Crystals that contain cadmium: calculated volume per atom and Debye temperature

For 10 crystals that contain cadmium, the table reports volume per atom and Debye temperature. All entries come from PET-OMAD-S calculations run in UPET 0.3.1.

```
crystal	structure	volume per atom (Å³)	elastic Debye temperature (K)
KLiCdTe2	I-4m2	30.078	139.28
Cd3Pb9Te6SeS5	Cm	28.048	176.09
HgCdTe2	P6_3mc	34.445	125.94
ZnCd3Te4	P-4m2	32.619	171.39
Zn3CdTe2Se2	Cmm2	26.554	218.23
CdCl2	Pnnm	24.423	211.65
Zn2Cd4Te4SeS	C2	29.330	183.45
CdP4	P2_1/c	20.103	296.42
MgCdHgTe3	Imm2	34.058	136.57
Cd2SeS	Pmn2_1	26.381	191.34
```

HgCdTe2 has the largest volume per atom in the table, at 34.445 Å³, and CdP4 the smallest, at 20.103 Å³. Crystals with a larger volume per atom mostly have a lower Debye temperature, though there are exceptions. ZnCd3Te4 and KLiCdTe2 run against this tendency: ZnCd3Te4 has the larger volume per atom of the two (32.619 Å³ against 30.078 Å³), yet its Debye temperature is higher (171.39 K against 139.28 K). Averaged over the 7 crystals that contain tellurium, the volume per atom is 30.733 Å³. For the rest, it is 23.636 Å³.

Calculations like these say nothing about whether all the crystals can be made. Some of them exist only on paper.